### Maximum atomic spin moments computed for crystals of three elements

For 7 crystals of three elements, the table reports maximum atomic spin moments as obtained from calculations with LDA. These calculations were carried out in VASP 6.6.1. The crystal structures were relaxed beforehand with PBE. The mean atomic mass requires no calculation beyond the formula of each crystal.

```
crystal	structure	mean atomic mass (u)	max. spin moment of an atom (μB)
Ti3TaO8	C222	37.71	0.061
Fe2NiB3	Cmcm	33.80	0.569
V4SeS7	R3m	42.26	0.646
Fe5Ni3B4	Pm	41.55	1.811
NaCrSe2	R-3m	58.23	2.952
Fe8CN	Fm-3m	47.28	2.969
RbMnTe2	I-4m2	98.90	3.712
```

Where the mean atomic mass is higher, the maximum atomic spin moment is usually larger as well. Ti3TaO8 runs against this tendency when compared with Fe2NiB3. Its mean atomic mass is higher, with 37.71 u as opposed to 33.80 u. Its maximum atomic spin moment, however, is smaller, with 0.061 μB as opposed to 0.569 μB. The maximum atomic spin moment ranges from 0.061 μB for Ti3TaO8 to 3.712 μB for RbMnTe2.